## Films with (001) faces: minimum direct gap and electron affinity

The following table covers 13 films with (001) faces and gives their minimum direct gap and electron affinity as calculated with PBE in Quantum ESPRESSO 7.5. Before these runs, PBEsol relaxes each crystal structure.

```
crystal      crystal structure                    film  minimum direct gap (eV)  electron affinity (eV)
PdTe2(001)                Pa-3                   6.6 Å                    0.419                    4.63
MgO(001)                     –  8 Å, Mg at the surface                    3.606                    1.62
PbS(001)             rock salt                   8.9 Å                    0.939                    3.42
NaClO3(001)             P2_1/m                  18.7 Å                    5.077                    1.67
SnSO(001)                P2_13                  11.5 Å                    1.087                    5.17
NaCl(001)            rock salt                  14.0 Å                    5.105                    1.60
LuN(001)             rock salt                  11.7 Å                    0.200                    3.07
Si(001)                diamond         5.4 Å, H-capped                    2.028                    3.38
ZrO2(001)               rutile                   8.1 Å                    3.085                    2.10
LiAlO2(001)           P4_12_12                  11.0 Å                    3.903                    2.39
SiGeO4(001)            P-42_1m                  11.2 Å                    1.010                    5.39
ScN(001)             rock salt                   6.7 Å                    0.150                    3.32
CsCl(001)            rock salt                  13.8 Å                    4.762                    1.05
```

The electron affinity and the minimum direct gap mostly move in opposite directions across the table. Compare SnSO(001) and LuN(001). The electron affinity of SnSO(001) is larger, 5.17 eV against 3.07 eV, yet its minimum direct gap of 1.087 eV is larger than the 0.200 eV of LuN(001). The pair of SiGeO4(001) and ScN(001) likewise runs against the trend. Although SiGeO4(001) has a larger electron affinity (5.39 eV, against 3.32 eV), its minimum direct gap is larger, at 1.010 eV compared with 0.150 eV for ScN(001). At 5.105 eV, the minimum direct gap of NaCl(001) is the largest in the set. ScN(001) has the smallest, 0.150 eV.